We list 11 films that contain oxygen in the table below. Each row shows the ionisation energy, band gap and electron affinity of one crystal. These values were computed with PBE+D3(BJ) in CP2K 2026.2. The crystal structures had been relaxed beforehand with a different method, PBEsol.

| crystal | crystal structure | film | ionisation energy (eV) | band gap (eV) | electron affinity (eV) |
|---|---|---|---|---|---|
| MgZnO2(11-20) | P3m1 | 4.9 Å | 5.63 | 2.2 | 3.4 |
| SnSiO4(010) | Cmmm | 9.7 Å | 6.93 | 1.4 | 5.6 |
| Mg5ZnO6(010) | Cmmm | 19.0 Å | 4.11 | 2.4 | 1.7 |
| Mg3Zn2O5(001) | Immm | 22.5 Å | 4.26 | 1.4 | 2.9 |
| SiO2(0001) | P3_221 | 9.1 Å | 8.42 | 3.7 | 4.7 |
| Mg2As2O7(110) | C2/m | 15.3 Å | 7.61 | 3.1 | 4.5 |
| InGaZnO4(11-20) | R3m | 5.0 Å | 5.83 | 1.2 | 4.7 |
| SiGeO4(010) | P2_1/c | 4.3 Å | 8.75 | 3.1 | 5.6 |
| AlInO3(100) | C2/m | 6.3 Å | 6.80 | 2.6 | 4.2 |
| Ge2SnO6(001) | C2/c | 5.3 Å | 6.97 | 1.2 | 5.7 |
| Ag2O(111) | Pn-3m | 13.6 Å | 4.94 | 0.3 | 4.7 |

The table shows a tendency. The ionisation energy mostly grows with the electron affinity. Ag2O(111) and AlInO3(100) form an exception. Ag2O(111) has the larger electron affinity of the two, with 4.7 eV against 4.2 eV. Its ionisation energy, however, is lower, with 4.94 eV against 6.80 eV. No crystal in the table has an electron affinity above that of Ge2SnO6(001), which is 5.7 eV. None has an electron affinity below that of Mg5ZnO6(010), which is 1.7 eV. The mean electron affinity is 3.1 eV for the 4 crystals that contain magnesium. It is 5.0 eV for all other crystals.